The table below gives the basal-plane product of resistivity and mean free path and volume per atom of 8 crystals that contain copper, calculated with PBEsol in VASP.

| crystal | basal-plane product of resistivity and mean free path (×10⁻¹⁶ Ω m²) | volume per atom (Å³) |
|---|---|---|
| TlCu2Te2 (I4/mmm) | 17.409 | 23.512 |
| NiCu3Pt (P3m1) | 16.297 | 13.157 |
| CoCuAuSn (P3m1) | 11.916 | 16.595 |
| Ti3Cu2Mo (P-3m1) | 10.117 | 14.387 |
| Al3Cu2 (R-3m) | 8.139 | 13.926 |
| Cu2Rh (CdI2 type) | 6.777 | 12.261 |
| AlCuRu (I4mm) | 6.354 | 12.848 |
| NiCuRu2 (R-3m) | 4.620 | 12.317 |

Of the crystals listed, TlCu2Te2 has the largest basal-plane product of resistivity and mean free path (17.409 ×10⁻¹⁶ Ω m²) and NiCuRu2 the smallest basal-plane product of resistivity and mean free path (4.620 ×10⁻¹⁶ Ω m²). Where the volume per atom is larger, the basal-plane product of resistivity and mean free path is generally larger too. The tendency does not hold for Ti3Cu2Mo and NiCu3Pt. Here the crystal with the larger volume per atom, Ti3Cu2Mo (14.387 Å³ against 13.157 Å³), has the smaller basal-plane product of resistivity and mean free path (10.117 ×10⁻¹⁶ Ω m² against 16.297 ×10⁻¹⁶ Ω m²).